# Films with (11-20) faces: ionisation energy, minimum direct gap and electron affinity

This table contains ionisation energy, minimum direct gap and electron affinity of 16 films with (11-20) faces. The values come from WC calculations run in SIESTA. The crystal structures were relaxed with r2SCAN beforehand.

| crystal | crystal structure | film | ionisation energy (eV) | minimum direct gap (eV) | electron affinity (eV) |
|---|---|---|---|---|---|
| MgHgTe2(11-20) | R3m | 9.2 Å | 5.43 | 1.541 | 3.891 |
| SnPb2Te2Se(11-20) | P-3m1 | 8.9 Å | 4.51 | 0.895 | 3.739 |
| MgZn4Te5(11-20) | R3m | 4.3 Å | 5.52 | 2.316 | 3.199 |
| TiSiC2(11-20) | P3m1 | 6.5 Å | 3.93 | 0.776 | 3.169 |
| SiC2(11-20) | P3m1 | 5.9 Å | 5.05 | 0.514 | 4.677 |
| GaInO3(11-20) | R3c | 10.5 Å | 6.92 | 1.365 | 5.560 |
| YAlO3(11-20) | R-3c | 10.5 Å | 6.47 | 4.146 | 2.320 |
| Zn5Te4Se(11-20) | R3m | 4.2 Å | 5.55 | 2.771 | 2.781 |
| LiTaO3(11-20) | R3c | 7.8 Å | 6.89 | 3.076 | 3.826 |
| Al2GaSb3(11-20) | P3m1 | 8.7 Å | 4.67 | 1.152 | 3.919 |
| GaAlN2(11-20) | P3m1 | 6.3 Å | 5.81 | 2.304 | 3.506 |
| K4HgP2(11-20) | R-3m | 8.4 Å | 2.07 | 0.420 | 1.650 |
| Al3GaO6(11-20) | R-3 | 9.8 Å | 7.78 | 3.408 | 4.367 |
| AlGa2As3(11-20) | P3m1 | 6.0 Å | 5.11 | 0.581 | 4.792 |
| BaS(11-20) | NiAs type | 10.9 Å | 3.58 | 1.642 | 1.939 |
| Ge3Sn(11-20) | P3m1 | 6.2 Å, H-capped | 4.88 | 1.958 | 3.038 |

Where the minimum direct gap is larger, the ionisation energy is usually higher too. BaS(11-20) and AlGa2As3(11-20) do not follow this tendency. BaS(11-20) has the larger minimum direct gap (1.642 eV against 0.581 eV), but its ionisation energy is lower (3.58 eV against 5.11 eV).

Likewise, MgZn4Te5(11-20) has a larger minimum direct gap than GaInO3(11-20) (2.316 eV against 1.365 eV) and yet an ionisation energy that is lower (5.52 eV against 6.92 eV). The minimum direct gap ranges from 0.420 eV for K4HgP2(11-20) to 4.146 eV for YAlO3(11-20).